Calculations with PET-OMat-S+D3(BJ) in UPET gave the Young's modulus, bulk modulus and Debye temperature of 13 crystals that contain tellurium, which are collected in this table.

```
crystal,structure,Young's modulus (GPa),bulk modulus (GPa),elastic Debye temperature (K)
Ga2Te2Se,Cc,46.51,28.58,200
Ga4Te5Se,P1,44.69,28.96,192
Te7Se5,P1,36.33,30.87,163
CaTe2,Pa-3,27.40,33.70,150
BiSbTe3,P2/m,42.76,36.04,157
Bi3SbTe5S,Cm,45.17,36.04,161
Bi3As5Te6,Pm,56.32,43.11,188
Zn2Hg3Te4Se,Cm,42.78,43.83,160
Cd3HgTeSe2S,Cm,36.15,45.92,161
BeCd2Te2Se,P3m1,42.21,47.74,184
Zn4Te2SeS,Pm,59.14,53.61,236
Zn6Te2Se3S,P3m1,63.53,58.31,247
Zn2TeS,P3m1,59.86,59.39,244
```

Of the crystals in the table, Zn6Te2Se3S had the highest Young's modulus, at 63.53 GPa, and CaTe2 the lowest, at 27.40 GPa. In most cases, a higher Young's modulus went with a higher Debye temperature. Zn2Hg3Te4Se and Te7Se5 went against this. With a Young's modulus of 42.78 GPa, Zn2Hg3Te4Se exceeded Te7Se5, at 36.33 GPa, yet the Debye temperature of Zn2Hg3Te4Se was 160 K and thus lower than the 163 K of Te7Se5. A mean Young's modulus of 56.33 GPa was found for the 4 crystals that contain zinc, compared with 41.95 GPa for the remaining ones.